Table contents: density of states near the Fermi level and work function of 12 films with (010) faces that contain aluminium, from PBE calculations performed with SIESTA 5.4.2. All structures had been relaxed with PBEsol prior to these calculations.

```
crystal          crystal structure                     film  DOS within 0.2 eV of the Fermi level (states/eV per atom)  work function (eV)
Al3CoRhRu(010)                Amm2                    8.3 Å                                                       0.70                 4.6
AlFeCo2(010)                     –   8 Å, Al at the surface                                                       0.90                 4.5
TiAl3NiPt(010)                Amm2                    7.8 Å                                                       0.61                 4.1
TaNbAl6(010)                  C2/m                    9.6 Å                                                       0.44                 4.1
TiTaAl4(010)                  Amm2                    7.8 Å                                                       0.50                 4.1
Ti2AlCo2Ir(010)               Amm2                    7.5 Å                                                       0.81                 4.0
AlCuAg(010)                   Imm2                    4.8 Å                                                       0.35                 3.9
TiTaAl6(010)                  C2/m                    3.8 Å                                                       0.93                 3.9
SrAl2Ga2(010)                 Imm2                    4.5 Å                                                       0.58                 3.4
TiAl(010)                     C2/m                   13.2 Å                                                       0.72                 3.1
AlCo3B2(010)                     –  11 Å, Al at the surface                                                       0.67                 2.9
Ba3Al2Si2(010)                Immm                   12.5 Å                                                       0.61                 1.8
```

The largest work function is found for Al3CoRhRu(010), the smallest work function for Ba3Al2Si2(010). Work function varies independently of density of states near the Fermi level across the listed crystals, as far as the table shows.